For each of 7 crystals that contain sulfur, the formation energy, density and volume per atom were calculated using PBE as implemented in VASP 6.6.1, and the results are collected in the following table.

```
crystal    structure  formation energy (eV/atom)  density (g/cm³)  volume per atom (Å³)
Mg5Se2S3         R3m                      -1.345             2.54                 24.54
CaS3            Pmm2                      -0.818             2.58                 21.95
GaCuBS4          I-4                      -0.390             3.63                 17.81
Zr2HfNbS8       C222                      -1.265             4.32                 22.75
CuInS2           R3m                      -0.406             4.98                 20.20
Hf2SiGeS2      P-4m2                      -1.089             8.44                 17.12
Hf4CS2N         P312                      -1.457            11.39                 14.65
```

There is a general tendency for the volume per atom to decrease as the density increases. A comparison of Zr2HfNbS8 and CaS3 runs against this tendency. Zr2HfNbS8 has the higher density of the two (4.32 g/cm³ against 2.58 g/cm³), while its volume per atom (22.75 Å³) is larger than that of CaS3 (21.95 Å³). The mean atomic mass is 59 u for Zr2HfNbS8 and 34 u for CaS3. This difference outweighs the larger volume per atom of Zr2HfNbS8, which is why Zr2HfNbS8 is the denser crystal, density being the ratio of mean atomic mass to volume per atom. Of the crystals listed, 3 contain hafnium. Their volume per atom averages 18.17 Å³, whereas the remaining crystals average 21.12 Å³. The volume per atom ranges from 14.65 Å³ for Hf4CS2N to 24.54 Å³ for Mg5Se2S3.

The densities reported here may be slightly low, as PBE usually yields volumes a little larger than measured.